Using VASP, I obtained the volume per atom and density of 13 crystals of space group I4/mmm that contain phosphorus at the PBE level. These calculated values are listed in the table. Unlike the other columns, the mean atomic mass is not a result of the calculations but is fixed by the formula.

| crystal | mean atomic mass (u) | volume per atom (Å³) | density (g/cm³) |
|---|---|---|---|
| AsP2 | 46 | 19.15 | 3.96 |
| Li2P | 15 | 16.50 | 1.50 |
| InP3 | 52 | 18.85 | 4.58 |
| GaP2 | 44 | 19.75 | 3.69 |
| Na2ReP2 | 59 | 15.64 | 6.25 |
| Ga4P | 62 | 19.91 | 5.17 |
| In3P | 94 | 24.56 | 6.34 |
| BP3 | 26 | 13.43 | 3.21 |
| Ga3InP4 | 56 | 18.30 | 5.08 |
| Sb4P | 104 | 26.88 | 6.40 |
| KCd2P2 | 65 | 24.27 | 4.46 |
| Si2P3 | 30 | 22.92 | 2.16 |
| Ge2SnP2 | 65 | 29.86 | 3.62 |

The volume per atom and the mean atomic mass broadly go together in this table. A larger volume per atom usually comes with a higher mean atomic mass. This does not hold for Si2P3 and Na2ReP2. Although Si2P3 has the larger volume per atom (22.92 Å³ against 15.64 Å³), its mean atomic mass (30 u) is lower than that of Na2ReP2 (59 u). In this set, the volume per atom is largest for Ge2SnP2 and smallest for BP3, at 29.86 Å³ and 13.43 Å³ respectively.